# Formation energy, density and volume per atom of crystals of space group Pm

This table gives calculated values of formation energy, density and volume per atom for 20 crystals of space group Pm. The calculations were done with PBE in VASP 6.6.1. The mean atomic mass is included for comparison. It follows from the formula rather than from the calculations.

| crystal | formation energy (eV/atom) | mean atomic mass (u) | density (g/cm³) | volume per atom (Å³) |
|---|---|---|---|---|
| NiPt7Si4Ge4 | -0.54 | 114.2 | 12.0 | 15.8 |
| TaPt4MoSi6 | -0.63 | 102.1 | 11.1 | 15.2 |
| K2CdPbSbP | -0.27 | 91.8 | 4.2 | 36.1 |
| GaIn5Sb2As4 | -0.20 | 98.9 | 5.3 | 30.8 |
| Zr3TiNb2N6 | -1.50 | 49.3 | 7.2 | 11.3 |
| ZrHfNb2O8 | -2.97 | 48.6 | 7.1 | 11.3 |
| Al2BAsN4 | -0.49 | 24.5 | 4.2 | 9.8 |
| Cu3Ag3Sn2 | 0.04 | 94.0 | 9.1 | 17.2 |
| SiGeSn2O8 | -1.78 | 38.8 | 6.0 | 10.7 |
| Al2GaBN4 | -0.91 | 23.8 | 4.1 | 9.7 |
| AlGaSb2N4 | -0.10 | 49.5 | 5.5 | 15.0 |
| Mn2ZnCdSe4 | -0.52 | 75.4 | 4.8 | 26.2 |
| Si4GePb2C5 | 0.51 | 55.0 | 6.2 | 14.6 |
| Fe3Ni3AsP2 | -0.39 | 53.4 | 7.7 | 11.5 |
| Si3Ge4Sn | 0.08 | 61.7 | 4.3 | 23.9 |
| Ga2In2SbAs3 | -0.20 | 89.5 | 5.3 | 28.2 |
| Al2Ga2Sb3As | -0.21 | 79.2 | 4.6 | 28.4 |
| Ga2Cd3Pt3 | -0.28 | 132.7 | 11.0 | 20.0 |
| BaSrPb2S4O16 | -1.85 | 42.6 | 5.0 | 14.1 |
| Al2GaSb2As | -0.23 | 73.7 | 4.4 | 27.9 |

The volume per atom ranges from 9.7 Å³ for Al2GaBN4 up to 36.1 Å³ for K2CdPbSbP. As a rule, crystals with a higher mean atomic mass also have a larger volume per atom, though there are exceptions. Not every pair follows this. The volume per atom of NiPt7Si4Ge4 (15.8 Å³) is smaller than that of Al2Ga2Sb3As (28.4 Å³), even though NiPt7Si4Ge4 has a higher mean atomic mass, 114.2 u against 79.2 u. The mean volume per atom is 27.7 Å³ for the 6 crystals that contain antimony, and 15.1 Å³ for those that do not.